We consider 18 films that contain silicon. Their mean nearest-neighbour distance and surface energy were computed in MACE at the MACE-MPA-0 level and are listed below.

```
crystal          crystal structure    film  mean nearest-neighbour distance (Å)  surface energy (J/m²)
MgSiN2(110)                  I-42d  11.4 Å                                 1.81                  2.261
IrSi(100)                     Pnma  11.1 Å                                 2.39                  2.214
SiO2(0001)                  P3_121   9.2 Å                                 1.60                  2.204
Fe3Si(110)                   Fm-3m   9.9 Å                                 2.41                  2.154
ZrCoNiSi2(100)               I-4m2   3.7 Å                                 2.34                  2.112
HfSi2(100)                    Cmcm   9.1 Å                                 2.52                  2.094
La2Si3N4O3(100)            P-42_1m  11.7 Å                                 1.78                  2.028
WSi2(110)                   I4/mmm   6.9 Å                                 2.55                  1.998
TiSi2(010)                    Fddd   6.2 Å                                 2.54                  1.977
MnSi(001)                    P2_13  11.2 Å                                 2.33                  1.974
NbSi2(0001)                 P6_422   6.6 Å                                 2.60                  1.926
PtIrSiGe(010)               Pmc2_1   6.1 Å                                 2.35                  1.627
VMnSi4(100)                   C2/m  15.1 Å                                 2.45                  1.523
NiPtSi(110)           half-Heusler   7.7 Å                                 2.36                  1.471
CoNiSi4(100)                P4/nmm   5.6 Å                                 2.30                  1.413
TiSi(010)                     Cmmm  12.4 Å                                 2.61                  1.224
SiC(010)                        Cm   8.4 Å                                 1.72                  1.142
CoNiSiGe(100)                 P2_1  13.5 Å                                 2.35                  1.008
```

The mean nearest-neighbour distance reaches its maximum for TiSi(010) and its minimum for SiO2(0001). The two values are 2.61 Å and 1.60 Å. Here the mean nearest-neighbour distance does not follow the surface energy in any clear way. In surface energy, La2Si3N4O3(100) and WSi2(110) are nearly alike, at 2.028 J/m² and 1.998 J/m². In mean nearest-neighbour distance they differ clearly, at 1.78 Å and 2.55 Å.